# Crystals that contain cobalt: net spin moments per atom

This table covers 11 crystals that contain cobalt. Its columns hold the net spin moments per atom, which we obtain from r2SCAN calculations in VASP 6.6.1. Before these calculations, we relax the crystal structures with PBEsol. We obtain the mean atomic mass from the formula alone, not from the calculations.

| crystal | structure | net moment per atom (μB) | mean atomic mass (u) |
|---|---|---|---|
| Ti2FeCo | P4/mmm | 0.24 | 52.6 |
| AlCo | Cm | 0.41 | 43.0 |
| CoCuAu2 | C2/m | 0.50 | 129.1 |
| CoCu2 | I4/mmm | 0.57 | 62.0 |
| Mn5CoSi6 | Immm | 0.88 | 41.8 |
| MnCoPd3Pt3 | P-4m2 | 1.01 | 127.3 |
| Co5Cu3 | R-3m | 1.13 | 60.7 |
| FeCoNiCu | Pmn2_1 | 1.31 | 59.3 |
| MnFe3CoPd3 | P-4m2 | 1.94 | 75.1 |
| MnFeCo2 | P4/mmm | 2.26 | 57.2 |
| Mn2Fe3Co3 | Pmm2 | 2.35 | 56.8 |

Across the table, the mean atomic mass and the net spin moment per atom vary without a clear pattern between them. Of all entries, Mn2Fe3Co3 shows the largest net spin moment per atom (2.35 μB), while Ti2FeCo shows the smallest net spin moment per atom (0.24 μB).